## Calculated birefringence, static permittivity, effective hole mass and Debye temperature for crystals that contain chlorine

Each row is one of 7 crystals that contain chlorine. The columns give birefringence, static permittivity, effective hole mass and Debye temperature. Every value was calculated with PBEsol, using the unnamed code.

```
crystal     structure  birefringence, extraordinary less ordinary index  static relative permittivity  hole mass (mₑ)  elastic Debye temperature (K)
K2BrClO6          R3m                                             −0.13                           6.5             2.0                            252
Cs4BrCl3        Im-3m                                              0.00                           8.8             1.1                            158
Rb4Br3Cl        Im-3m                                              0.00                           8.9             1.1                            167
Cs4Br3Cl        Im-3m                                              0.00                           9.0             1.0                            146
K4Br3Cl         Im-3m                                              0.00                          10.6             1.0                            195
Ac4Br3ClO4       I4mm                                             −0.03                          13.8             0.7                            242
Th2BrN2Cl        P4mm                                             −0.17                          22.1             1.1                            275
```

No crystal here exceeds Th2BrN2Cl in Debye temperature, at 275 K. None falls below Cs4Br3Cl, at 146 K. The Debye temperature and the birefringence tend to move in opposite directions. Crystals with a higher Debye temperature mostly have a lower birefringence. Along K4Br3Cl 195 K, Rb4Br3Cl 167 K, Cs4Br3Cl 146 K, one element moves down a group. The Debye temperature goes down without a break.